Here are 13 crystals of space group Imma. The columns show shear modulus, minimum optical phonon frequency and band gap. These are calculated values. The method is PBEsol, and the program is the unnamed code.

| crystal | shear modulus (GPa) | min. optical phonon at Γ (cm⁻¹) | band gap (eV) |
|---|---|---|---|
| WMoSi4 | 196.31 | 162 | 0.00 |
| MgCoGeO4 | 73.69 | 142 | 0.55 |
| TiMoN | 113.43 | 131 | 0.00 |
| ScZnAlO4 | 85.85 | 129 | 3.38 |
| YAlO3 | 103.64 | 117 | 4.36 |
| TaAlCu | 115.25 | 113 | 0.00 |
| TiTaW | 66.62 | 109 | 0.00 |
| TiAlCu | 84.12 | 109 | 0.00 |
| MgGaInO4 | 67.09 | 93 | 2.21 |
| PtSnS4 | 28.70 | 70 | 0.65 |
| PtSnSe4 | 22.80 | 54 | 0.23 |
| PtSnTe4 | 13.23 | 25 | 0.00 |
| LiTaTeO6 | 83.59 | -242 | 2.32 |

The shear modulus and the minimum optical phonon frequency tend to rise together. A higher shear modulus usually comes with a higher minimum optical phonon frequency. Some crystals may not follow. An exception is TaAlCu compared with MgCoGeO4. Its shear modulus is higher: 115.25 GPa versus 73.69 GPa. Its minimum optical phonon frequency is lower: 113 cm⁻¹ versus 142 cm⁻¹.

LiTaTeO6 and TiTaW likewise go against the tendency. The shear modulus of LiTaTeO6 is 83.59 GPa, and that of TiTaW is 66.62 GPa. The higher shear modulus belongs to LiTaTeO6. Even so, LiTaTeO6 has the lower minimum optical phonon frequency. Its value is -242 cm⁻¹, compared with 109 cm⁻¹ for TiTaW. Group the crystals by whether they contain tin. The 3 that do average 21.58 GPa in shear modulus. The others average 98.96 GPa. This table has a convention worth knowing. Imaginary frequencies appear as negative values. When one shows up, the structure is not stable in this form.